This table covers elastic constant C33 and minimum optical phonon frequency for 15 crystals of four elements. The numbers come from calculations. They were run in MACE with MACE-MPA-0.

```
crystal       structure  C33 (GPa)  min. optical phonon at Γ (cm⁻¹)
Cu2Ag2Au3Sn2       P3m1     106.78                               23
Mn3In2Ru3C2       P-4m2     247.37                               72
Cs2Zn3TeN2       P6/mmm      43.38                              -70
InAu9SnSb          P4mm     107.18                               13
SnSbPS6              R3      47.74                               58
Ca3ZrAs2C         P-6m2      59.65                               56
LaCu2PS2         I4/mmm      83.06                              -26
CsBa2AsCl2        P-6m2      29.91                               33
Zr2Hf2SnS10        R-3m      31.08                               26
YGaInN3            P3m1     271.40                               35
Ti4ZnPbC2         P-6m2     196.74                               63
Ge3SnTeSe3       P4/mmm     137.92                              -99
BaSn2PbO6        P4/mmm     248.30                              -95
Al3Ga5As4P4         R3m     147.07                               34
ZnAu2Sn2Pb          R3m      51.43                               22
```

- Sort the crystals by elastic constant C33. The minimum optical phonon frequency then shows no clear order.
- A similar elastic constant C33 does not mean a similar minimum optical phonon frequency. Mn3In2Ru3C2 has 247.37 GPa and BaSn2PbO6 has 248.30 GPa. Yet their minimum optical phonon frequency values are 72 cm⁻¹ and -95 cm⁻¹.
- Mn3In2Ru3C2 has the highest minimum optical phonon frequency in the table, at 72 cm⁻¹. Ge3SnTeSe3 has the lowest, at -99 cm⁻¹.
- Group the crystals by whether they contain carbon. The 3 that do average 64 cm⁻¹ in minimum optical phonon frequency. The others average -4 cm⁻¹.

This table has a convention worth knowing. Imaginary frequencies appear as negative values. When one shows up, the structure is not stable in this form.